# Net spin moments per atom for crystals of space group C2/m that contain oxygen

Below are the net spin moments per atom of 10 crystals of space group C2/m that contain oxygen. These were computed, not measured. We used r2SCAN as run in VASP. The geometries came from an earlier relaxation with PBE+U. We did not calculate the mean atomic mass. We read it off the chemical formula.

```
crystal      mean atomic mass (u)  net moment per atom (μB)
Ti2Ni2O7                       30                     0.000
Mn2W2O7                        54                     0.000
KNiSO4                         28                     0.000
LiMnCuO3                       29                     0.001
V4Bi2O11                       47                     0.062
Zn4Fe3CoO8                     38                     0.064
Mn3TlFe4O12                    39                     0.200
Li2Mn3CoO8                     26                     0.714
V4Mn3AgO12                     33                     0.900
Mn4CrO8                        31                     1.384
```

Among the crystals that contain manganese, 6 in all, the net spin moment per atom averaged 0.533 μB. The remaining crystals averaged 0.032 μB. No clear pattern connected net spin moment per atom with mean atomic mass among these crystals.